Using the unnamed code with PBE, we computed the effective hole mass, Debye temperature, bulk modulus and effective electron mass of 17 crystals of space group C2. The results are listed in the table.

```
crystal     hole mass (mₑ)  elastic Debye temperature (K)  bulk modulus (GPa)  electron mass (mₑ)
GeSn3F8                1.5                          151.0                8.12                0.81
ZnHg2Se3               1.1                          123.4               14.85                0.47
Si2GeSnO8              3.7                          341.1               16.28                0.63
SrAg4PbO4              1.4                          158.1               34.23                0.74
Ga6SbAs2P3             0.1                          349.6               64.51                0.04
Ga3In2P5               0.2                          362.2               68.98                0.07
Zn2Ge2AsP3             0.1                          386.8               70.31                0.07
Al2AsP                 0.3                          447.6               74.70                0.32
V2MnCdO7               2.4                          307.5               81.04                1.99
Sc4Se2SO3              0.6                          376.4              104.10                1.71
MgZn3Cd2O6             0.4                          337.8              112.14                0.13
Mg2Zn3CdO6             0.7                          397.1              116.35                0.21
GeC2O6                 2.1                          696.4              121.43                0.79
LuScSi2O7              3.0                          542.7              149.40                2.32
Sc2TaNbO8              2.3                          445.9              149.72                2.21
ScInSi2O7              2.4                          579.3              153.22                0.53
ScGaSi2O7              2.2                          631.7              160.48                0.62
```

ScGaSi2O7 came out with the highest bulk modulus, 160.48 GPa, and GeSn3F8 with the lowest bulk modulus, 8.12 GPa. I found that a higher Debye temperature usually went together with a higher bulk modulus.

This did not hold for Zn2Ge2AsP3 and MgZn3Cd2O6. The Debye temperature of Zn2Ge2AsP3 was higher, 386.8 K against 337.8 K, yet its bulk modulus was lower, 70.31 GPa against 112.14 GPa. A second departure from the tendency appeared for Ga6SbAs2P3 against V2MnCdO7. The higher Debye temperature belonged to Ga6SbAs2P3 (349.6 K, compared with 307.5 K for V2MnCdO7), but the bulk modulus we calculated for Ga6SbAs2P3 (64.51 GPa) is lower than that for V2MnCdO7 (81.04 GPa). Al2AsP (447.6 K) and Sc2TaNbO8 (445.9 K) were nearly matched in Debye temperature, but not in bulk modulus, where Al2AsP had 74.70 GPa and Sc2TaNbO8 had 149.72 GPa. For the 5 crystals that contain scandium, the mean bulk modulus came to 143.38 GPa, compared with 65.25 GPa for all the others.